The table lists the electron affinity, ionisation energy, surface energy and band gap of 13 films that contain oxygen, calculated with r2SCAN in the unnamed plane-wave code.

| crystal | crystal structure | film | electron affinity (eV) | ionisation energy (eV) | surface energy (J/m²) | band gap (eV) |
|---|---|---|---|---|---|---|
| La2O3(11-20) | P-3m1 | 3.9 Å | 1.0 | 4.219 | 1.0 | 3.18 |
| K2O(110) | antifluorite | 9.0 Å | 1.1 | 2.469 | 0.4 | 1.40 |
| NaHO(010) | P2_1/m | 15.2 Å | 1.1 | 4.205 | 0.5 | 3.11 |
| LaClO(100) | P4/nmm | 12.4 Å | 1.3 | 5.883 | 0.8 | 4.57 |
| KBrO3(11-20) | R3m | 5.9 Å | 1.8 | 6.899 | 0.2 | 5.08 |
| CO2(001) | P4_12_12 | 7.1 Å | 3.3 | 9.456 | −0.5 | 6.15 |
| InCuO2(11-20) | R-3m | 5.0 Å | 4.0 | 4.596 | 1.1 | 0.56 |
| CdO(10-10) | wurtzite | 15.7 Å | 5.3 | 5.670 | 0.9 | 0.41 |
| ZnGeO3(001) | Pnma | 10.0 Å | 5.3 | 7.313 | 1.4 | 2.00 |
| CdSnO3(11-20) | R3c | 8.3 Å | 5.5 | 6.739 | 1.3 | 1.24 |
| GeO2(001) | P4_12_12 | 18.0 Å | 5.6 | 8.330 | 1.7 | 2.78 |
| ZrGeO4(010) | Cmmm | 13.4 Å | 5.8 | 7.661 | 1.2 | 1.83 |
| HfSnO4(100) | Cmmm | 10.2 Å | 5.8 | 7.548 | 1.3 | 1.70 |

Crystals with a higher surface energy tend to have a larger electron affinity. Compared with CO2(001), La2O3(11-20) has a higher surface energy (1.0 J/m² against −0.5 J/m²), while its electron affinity is smaller (1.0 eV against 3.3 eV). Among the listed crystals, surface energy is highest for GeO2(001) (1.7 J/m²) and lowest for CO2(001) (−0.5 J/m²). For the subset of 3 crystals that contain germanium, the mean surface energy is 1.4 J/m². For the remaining crystals it is 0.7 J/m².